For 11 films that contain nickel, the net spin moment per atom and density of states near the Fermi level were calculated with LDA in FLEUR MaX-R8.1 and are given in the table. The geometries used here come from an earlier relaxation with PBEsol.

| crystal | crystal structure | film | net moment per atom (μB) | DOS within 0.2 eV of the Fermi level (states/eV per atom) |
|---|---|---|---|---|
| Fe3NiPd(001) | – | 13 Å, Pd at the surface | 1.702 | 1.05 |
| Fe3Ni5Pt2(101) | – | 10 Å, Pt at the surface | 1.101 | 0.94 |
| Fe3Ni2(001) | Immm | 6.6 Å | 1.793 | 1.19 |
| FeCo2Ni3(100) | C2/m | 8.0 Å | 1.317 | 1.18 |
| Co5Ni(001) | P2/m | 12.0 Å | 1.439 | 1.17 |
| NiPt2(0001) | CdI2 type | 6.5 Å | 0.499 | 1.63 |
| Ni3Cu2(0001) | – | 10 Å, Cu at the surface | 0.290 | 1.33 |
| NiCuRu(010) | Imm2 | 3.6 Å | 0.290 | 1.75 |
| FeNi3(111) | Cu3Au type | 6.0 Å | 1.189 | 1.05 |
| Co2Ni3(0001) | – | 10 Å, Co at the surface | 1.043 | 1.41 |
| NiPdPt3(100) | – | 8 Å, Ni at the surface | 0.169 | 1.88 |

Fe3Ni2(001) has the largest net spin moment per atom in the set, 1.793 μB, while NiPdPt3(100) has the smallest net spin moment per atom, 0.169 μB. A larger net spin moment per atom mostly goes with a lower density of states near the Fermi level in this table. Fe3Ni2(001) and Fe3Ni5Pt2(101) are one exception to this tendency: Fe3Ni2(001) has the larger net spin moment per atom (1.793 μB against 1.101 μB), yet its density of states near the Fermi level is higher (1.19 states/eV per atom against 0.94 states/eV per atom). Crystals that contain iron, 5 in number, have a mean net spin moment per atom of 1.420 μB, while the rest average 0.622 μB.